The transverse speed of sound, shear modulus, elastic constant C33 and elastic constant C44 of 16 crystals that contain oxygen were computed with HSE06. VASP 6.6.1 was used for all runs, and the table shows the results.

```
crystal             transverse speed of sound (km/s)  shear modulus (GPa)  C33 (GPa)  C44 (GPa)
Al4CN2O (I-42m)                                 5.88               109.29        296     161.42
LaAlO3 (R-3c)                                   3.93               101.35        419     115.19
ZrSiO4 (I4_1/amd)                               4.81               107.89        492     111.10
Ba2HfTiO6 (P4mm)                                3.77               103.56        230     106.24
ZrHfSiGeO8 (I-4m2)                              4.08               102.53        484     101.52
Y2O3 (P-3m1)                                    2.98                49.73        185      87.22
GaBiSO6 (P312)                                  3.40                77.34        238      80.38
GaBiSeO6 (P312)                                 3.24                73.28        212      77.70
GaBiTeO6 (P312)                                 3.10                69.54        191      75.77
GaWBiO6 (P312)                                  2.84                65.54        181      67.97
YBiO3 (P-3m1)                                   2.12                36.04        172      53.12
ZnO (wurtzite)                                  2.88                46.67        218      42.43
Bi2O3 (P-3m1)                                   1.66                28.04        152      41.61
SiO2 (I-42d)                                    3.89                32.41         95      23.39
CuScO2 (R-3m)                                   3.29                48.94        384      19.65
SnO2 (I-42d)                                    1.54                 8.53         22       7.99
```

Al4CN2O has the highest transverse speed of sound in the table, 5.88 km/s. SnO2 has the lowest, 1.54 km/s. Crystals with a higher transverse speed of sound mostly have a higher shear modulus as well. SiO2 and GaBiTeO6 break the tendency. With 3.89 km/s, SiO2 has a higher transverse speed of sound than GaBiTeO6, which has 3.10 km/s. Yet the shear modulus of SiO2, 32.41 GPa, is lower than that of GaBiTeO6, 69.54 GPa. A similar transverse speed of sound does not mean a similar shear modulus. LaAlO3 has 3.93 km/s and SiO2 has 3.89 km/s, but their shear moduli are 101.35 GPa and 32.41 GPa. Not every crystal here is known to exist. Some are only hypothetical, and the calculations cannot tell which can be made.